**Calculated ionisation energy, band gap and electron affinity for films with (001) faces**

We take 6 films with (001) faces and compare their ionisation energy, band gap and electron affinity, calculated with PBE+D4 using CP2K. We used structures already relaxed with PBEsol and did not relax them again.

```
crystal      crystal structure    film  ionisation energy (eV)  band gap (eV)  electron affinity (eV)
Na2S(001)                 Pnma  12.5 Å                    3.88            1.9                   2.014
SrO(001)             rock salt  10.3 Å                    3.51            2.6                   0.897
CsCNO(001)                Pnma  11.2 Å                    5.62            4.5                   1.112
Li2HIO(001)               Pnma   9.7 Å                    5.76            3.9                   1.877
AlN(001)             rock salt   4.0 Å                    5.08            3.2                   1.907
KF(001)              rock salt  16.0 Å                    6.00            5.4                   0.647
```

Sort by ionisation energy and the band gap mostly climbs along, though a few crystals step out of line. The trend fails for Na2S(001) and SrO(001). Na2S(001) leads in ionisation energy, 3.88 eV to 3.51 eV, and yet its band gap of 1.9 eV is smaller than the 2.6 eV of SrO(001). KF(001) has the highest ionisation energy in the table, 6.00 eV, while SrO(001) has the lowest, 3.51 eV.